## Maximum atomic spin moment and density for crystals of four elements

Listed here are 7 crystals of four elements with their maximum atomic spin moment and density. All values were calculated with PBE in VASP 6.6.1.

```json
[
  {"crystal": "VAlCu4O6", "structure": "F222", "max. spin moment of an atom (μB)": 1.086, "density (g/cm³)": 5.9},
  {"crystal": "HfNbVO6", "structure": "Cm", "max. spin moment of an atom (μB)": 1.785, "density (g/cm³)": 6.2},
  {"crystal": "MnFe2Co2Ni", "structure": "P4/mmm", "max. spin moment of an atom (μB)": 3.199, "density (g/cm³)": 8.1},
  {"crystal": "EuAgPdAs2", "structure": "P4/nmm", "max. spin moment of an atom (μB)": 6.531, "density (g/cm³)": 8.2},
  {"crystal": "Sr2MnRePb4", "structure": "I-4m2", "max. spin moment of an atom (μB)": 3.525, "density (g/cm³)": 8.8},
  {"crystal": "CoNi2PtB2", "structure": "Fmm2", "max. spin moment of an atom (μB)": 0.923, "density (g/cm³)": 11.2},
  {"crystal": "Fe2CoNi5Pt8", "structure": "I-42m", "max. spin moment of an atom (μB)": 2.994, "density (g/cm³)": 15.5}
]
```

Among these crystals, the largest maximum atomic spin moment belongs to EuAgPdAs2, at 6.531 μB, and the smallest to CoNi2PtB2, at 0.923 μB. In this set of crystals, the maximum atomic spin moment does not follow the density in any clear way. MnFe2Co2Ni and EuAgPdAs2 have nearly the same density (8.1 g/cm³ and 8.2 g/cm³) but clearly different values of maximum atomic spin moment (3.199 μB and 6.531 μB).

Volumes from PBE tend to be slightly larger than measured ones, which makes the densities slightly too low.